## Calculated Poisson's ratio, formation energy and mean nearest-neighbour distance for crystals that contain gallium

The numbers below are calculated, not measured: Poisson's ratio, formation energy and mean nearest-neighbour distance for 8 crystals that contain gallium, obtained with PET-MAD-S 1.6+D3(BJ) in UPET.

| crystal | structure | Poisson's ratio | formation energy (eV/atom) | mean nearest-neighbour distance (Å) |
|---|---|---|---|---|
| Al2GaB3P6 | Cm | 0.199 | -0.2833 | 2.0685 |
| GaInTeSe | P-6m2 | 0.254 | -0.5573 | 2.5959 |
| Al2Ga3Sb3As2 | Imm2 | 0.255 | -0.3007 | 2.5171 |
| GaS | R3m | 0.260 | -0.8475 | 2.3274 |
| GaInSe2 | P-3m1 | 0.261 | -0.6528 | 2.5568 |
| Al3Ga3Sb3AsP2 | P31m | 0.271 | -0.3520 | 2.4512 |
| AlGaInAs3 | P3m1 | 0.271 | -0.4466 | 2.4714 |
| Ga2In2Sb3P | C2 | 0.272 | -0.2305 | 2.5293 |

Poisson's ratio and mean nearest-neighbour distance don't seem to be connected in any obvious way here. The highest Poisson's ratio in the table belongs to Ga2In2Sb3P (0.272). The lowest belongs to Al2GaB3P6 (0.199).